Results for crystals of space group P-3m1: mean nearest-neighbour distance and bulk modulus

Computed values of the mean nearest-neighbour distance and bulk modulus are given for 13 crystals of space group P-3m1. We used PET-OMat-S within UPET 0.3.1. Unlike the other columns, the mean atomic mass comes from the formula.

| crystal | mean nearest-neighbour distance (Å) | mean atomic mass (u) | bulk modulus (GPa) |
|---|---|---|---|
| Mn3CdTe4 | 2.890 | 98 | 37.3 |
| In3Ag2 | 2.884 | 112 | 52.7 |
| MnPtTe2 | 2.832 | 126 | 80.1 |
| Cd2SnS3 | 2.792 | 73 | 62.7 |
| Ga3Ag2 | 2.673 | 85 | 65.4 |
| NiAg | 2.575 | 83 | 124.7 |
| Co6AgIr | 2.483 | 82 | 168.4 |
| Zr8Al4CN3 | 2.458 | 56 | 124.9 |
| Ni2IrSi6 | 2.366 | 53 | 154.4 |
| MgSb2C2 | 2.282 | 58 | 31.2 |
| Zr4Nb2C3N3 | 2.281 | 52 | 246.2 |
| ZrTi5N6 | 2.146 | 35 | 265.4 |
| LaLuAl2O6 | 1.951 | 46 | 162.8 |

Crystals with a higher bulk modulus tend to have a smaller mean nearest-neighbour distance. The trend is not strict. An exception appears for MnPtTe2 and MgSb2C2. Their bulk moduli are 80.1 GPa and 31.2 GPa, so the bulk modulus of MnPtTe2 is higher. Their mean nearest-neighbour distances are 2.832 Å and 2.282 Å, so the mean nearest-neighbour distance of MnPtTe2 is larger.

ZrTi5N6 has the highest bulk modulus in the table, at 265.4 GPa. MgSb2C2 has the lowest, at 31.2 GPa. We separate the 3 crystals that contain zirconium from the rest. Their mean bulk modulus is 212.2 GPa, against 94.0 GPa for the others.